The table below lists the gap between filled and empty levels and substitution energy of 9 beryllium-doped crystals. All values were calculated with r2SCAN in VASP.

| crystal | crystal structure | defect | gap between filled and empty levels (eV) | substitution energy (eV) |
|---|---|---|---|---|
| GaN | wurtzite | Be-doped, cell of 36 atoms | 0.00 | 1.2 |
| ZnO | wurtzite | Be-doped, cell of 36 atoms | 1.39 | -2.1 |
| SiO2 | P4_2/mnm | Be-doped, cell of 48 atoms | 0.00 | 5.6 |
| MgGeP2 | I-42d | Be-doped, cell of 40 atoms | 1.72 | 0.8 |
| MgSiP2 | I-42d | Be-doped, cell of 40 atoms | 1.65 | 1.0 |
| ZnS | P6_3mc | Be-doped, cell of 36 atoms | 2.86 | -0.3 |
| GeTe | R3m | Be-doped, cell of 32 atoms | 0.64 | -0.1 |
| Al3As2P | I-4m2 | Be-doped, cell of 30 atoms | 0.00 | 1.6 |
| LiTaO3 | R3c | Be-doped, cell of 40 atoms | 0.00 | 1.7 |

I found that a larger gap between filled and empty levels usually went together with a lower substitution energy. This did not hold for Be-doped MgGeP2 and Be-doped ZnO. The gap between filled and empty levels of Be-doped MgGeP2 was larger, 1.72 eV against 1.39 eV, yet its substitution energy was higher, 0.8 eV against -2.1 eV. Another exception was Be-doped MgSiP2 compared with Be-doped GeTe. With 1.65 eV, Be-doped MgSiP2 had the larger gap between filled and empty levels (against 0.64 eV for Be-doped GeTe), yet we obtained a higher substitution energy for Be-doped MgSiP2, 1.0 eV against -0.1 eV.